For 13 crystals that contain phosphorus, the volume per atom and formation energy given here were computed with PET-OMat-S+D3(BJ), using UPET. The column of mean atomic masses is derived from the formulas and is independent of the calculations.

```
crystal      structure  mean atomic mass (u)  volume per atom (Å³)  formation energy (eV/atom)
Ga3In3Sb5P        P31m                 99.45                30.159                     -0.0774
ZnPTe3            C2/m                 95.83                27.608                     -0.0214
AlInAsP            R3m                 61.92                24.067                     -0.2875
Al3SbAsP            Cm                 51.43                23.759                     -0.3151
InCuP2Se6        P-31c                 71.41                22.915                     -0.1885
GaInP2          Pmn2_1                 61.62                22.707                     -0.2819
Ga2AsP             R3m                 61.34                21.524                     -0.3365
Al2Ga4As3P3       P3m1                 54.21                21.521                     -0.3823
NaLaMg4P4         P2/m                 38.30                21.500                     -0.8734
Ga5InP6           P3m1                 54.11                21.075                     -0.3425
GaAlP2             R3m                 39.66                20.216                     -0.4913
TaNb3As2P2          Cm                 83.93                16.396                     -0.8644
BP            wurtzite                 20.89                11.446                     -0.4475
```

The volume per atom ranges from 11.446 Å³ for BP to 30.159 Å³ for Ga3In3Sb5P. As a rule, though with exceptions, a crystal whose volume per atom is larger also has a higher formation energy.

Compare NaLaMg4P4 with BP. The former has the larger volume per atom, 21.500 Å³ against 11.446 Å³, but its formation energy is lower, -0.8734 eV/atom against -0.4475 eV/atom. The crystals Al2Ga4As3P3 and NaLaMg4P4 have nearly the same volume per atom, 21.521 Å³ and 21.500 Å³, but their formation energy differs clearly, at -0.3823 eV/atom and -0.8734 eV/atom.